Here 6 crystals that contain nitrogen are compared by their shear modulus, bulk modulus and density, each value calculated with vdW-DF-cx as implemented in SIESTA 5.4.2.

| crystal | shear modulus (GPa) | bulk modulus (GPa) | density (g/cm³) |
|---|---|---|---|
| BN (wurtzite) | 383 | 380 | 3.44 |
| Si3N4 (Fd-3m) | 248 | 283 | 3.94 |
| GaAlN2 (P3m1) | 110 | 189 | 4.65 |
| BN (rock salt) | 343 | 378 | 3.83 |
| Hf3N4 (Fd-3m) | 96 | 235 | 10.68 |
| TiVN2 (P4/mmm) | 186 | 308 | 5.83 |

If the rows are compared pairwise, the one with the higher density usually has the lower shear modulus. Compare TiVN2 with GaAlN2. With 5.83 g/cm³ against 4.65 g/cm³, TiVN2 has the higher density, and still its shear modulus is higher: 186 GPa against 110 GPa. At the top of the range stands Hf3N4, with a density of 10.68 g/cm³. At the bottom stands BN (wurtzite), with 3.44 g/cm³.